The lattice parameter a and density tabulated here were calculated for 13 crystals of space group Fm-3m that contain sulfur. The calculations used PBEsol and were run in GPAW 26.7.0.

| crystal | a (Å) | density (g/cm³) |
|---|---|---|
| Ba2TaBiS6 | 10.1358 | 5.47 |
| ScPb2BiS6 | 9.9882 | 5.74 |
| NaSr2TaS6 | 9.7968 | 4.04 |
| NaSr2NbS6 | 9.7847 | 3.43 |
| ScPb2SbS6 | 9.7641 | 5.52 |
| ScTaPb2S6 | 9.6798 | 6.10 |
| FeCo8S8 | 9.6395 | 5.81 |
| ScTaGe2S6 | 9.5834 | 4.25 |
| ScPb2AsS6 | 9.5734 | 5.50 |
| La2HfCuS6 | 9.4346 | 5.63 |
| ScPb2PS6 | 9.3571 | 5.53 |
| La2TiCuS6 | 9.2495 | 4.88 |
| La2VCuS6 | 9.1724 | 5.03 |

The largest lattice parameter a in the table belongs to Ba2TaBiS6 (10.1358 Å). The smallest lattice parameter a belongs to La2VCuS6 (9.1724 Å). There is no evident trend linking the lattice parameter a to the density across these entries. Moving down the group within the series ScPb2PS6 9.3571 Å, ScPb2AsS6 9.5734 Å, ScPb2SbS6 9.7641 Å, ScPb2BiS6 9.9882 Å, the lattice parameter a goes up each time.